### Computed values for crystals that contain molybdenum: density, Young's modulus and bulk modulus

Below, the density, Young's modulus and bulk modulus of 14 crystals that contain molybdenum are shown. These values were obtained from PET-OMAD-S calculations in UPET 0.3.1. The mean atomic mass was not calculated here. It is given by the chemical formula alone.

| crystal | structure | density (g/cm³) | Young's modulus (GPa) | mean atomic mass (u) | bulk modulus (GPa) |
|---|---|---|---|---|---|
| WMo3Si8 | Immm | 7.25 | 384 | 58.03 | 205.05 |
| WMo2Si6 | C222 | 7.58 | 331 | 60.47 | 206.19 |
| Ta2WMoP4 | Pmm2 | 10.77 | 291 | 95.70 | 213.29 |
| ZrTaWMoSi8 | P2 | 7.57 | 276 | 64.72 | 174.10 |
| ZrTaMo2Si8 | C222 | 6.71 | 274 | 57.40 | 170.80 |
| TaW3Mo2B2P2 | Pm | 13.10 | 257 | 100.79 | 263.76 |
| Al2Ru3Mo3 | R32 | 9.36 | 254 | 80.63 | 233.36 |
| RuMo3Ge4 | R3 | 9.51 | 250 | 84.93 | 191.95 |
| TaWMo2 | P2/m | 14.51 | 239 | 139.17 | 249.44 |
| TaWMo2 | Cmm2 | 14.50 | 236 | 139.17 | 247.52 |
| Zr2TiMoSi8 | Amm2 | 5.08 | 211 | 45.91 | 140.52 |
| TiMo3 | Cmmm | 9.08 | 183 | 83.93 | 209.67 |
| Ta3Mo | Fm-3m | 15.66 | 98 | 159.70 | 193.72 |
| Nb3WMo3 | R3m | 10.63 | 93 | 107.20 | 207.55 |

Of all entries, the bulk modulus of TaW3Mo2B2P2 is highest (263.76 GPa). That of Zr2TiMoSi8 is lowest (140.52 GPa). The density and the bulk modulus tend to rise together. A higher density is mostly found with a higher bulk modulus. Ta3Mo is an exception. Its density is higher than that of Al2Ru3Mo3 (15.66 g/cm³ against 9.36 g/cm³). Yet its bulk modulus, 193.72 GPa, is lower than that of Al2Ru3Mo3, 233.36 GPa. Of these crystals, 3 contain zirconium. Their mean bulk modulus is 161.81 GPa. For the others, it is 220.14 GPa.